Films with (001) faces: electron affinity, ionisation energy and band gap

The table lists the electron affinity, ionisation energy and band gap of 6 films with (001) faces, calculated with revPBE in SIESTA 5.4.2. Before these calculations, all structures had been relaxed with PBE.

```
crystal	crystal structure	film	electron affinity (eV)	ionisation energy (eV)	band gap (eV)
NiWO4(001)	P2/c	5.0 Å	5.95	6.2	0.2
YVO4(001)	I4_1/a	11.3 Å	4.34	7.0	2.7
HfGeO4(001)	I4_1/a	5.3 Å	3.89	7.1	3.2
KMnS2(001)	C2/c	4.9 Å	2.63	3.6	1.0
NaBiO2(001)	C2/c	9.6 Å	2.31	4.2	1.9
Sc2AlN3(001)	Immm	9.2 Å	1.81	2.8	1.0
```

The largest electron affinity in the table belongs to NiWO4(001), 5.95 eV, the smallest to Sc2AlN3(001), 1.81 eV. In most cases, the crystals with the larger electron affinity also have the higher ionisation energy. Against this tendency, NiWO4(001) has a larger electron affinity than HfGeO4(001) (5.95 eV against 3.89 eV) and yet a lower ionisation energy (6.2 eV against 7.1 eV).